Calculated mean nearest-neighbour distance, elastic constant C11 and elastic constant C44 of crystals of space group I4_1md

Using PBE in VASP, we calculated the mean nearest-neighbour distance, elastic constant C11 and elastic constant C44 of 9 crystals of space group I4_1md, and the results are collected in the table below.

| crystal | mean nearest-neighbour distance (Å) | C11 (GPa) | C44 (GPa) |
|---|---|---|---|
| Ba2Te3 | 3.196 | 47 | 5.0 |
| Ba2S3 | 2.728 | 59 | 7.1 |
| Ba2O3 | 2.199 | 86 | 17.2 |
| B2TeS2 | 2.008 | 161 | 60.8 |
| CaMgHN | 2.220 | 162 | 54.3 |
| TaSi | 2.582 | 220 | 31.3 |
| YTaO4 | 2.019 | 368 | 77.5 |
| NbN | 2.224 | 688 | 210.8 |
| TaN | 2.227 | 731 | 231.8 |

- On the whole, crystals with a higher elastic constant C44 also have a higher elastic constant C11, though the rule is not strict.
- One pair that breaks the pattern is B2TeS2 and TaSi. Although B2TeS2 has a higher elastic constant C44 (60.8 GPa, compared with 31.3 GPa for TaSi), its elastic constant C11 is lower (161 GPa, compared with 220 GPa).
- Those 3 crystals that contain nitrogen come out at 165.6 GPa for the mean elastic constant C44, and the remaining crystals at 33.1 GPa.
- TaN has the highest elastic constant C44 in the table, 231.8 GPa, and Ba2Te3 the lowest elastic constant C44, 5.0 GPa.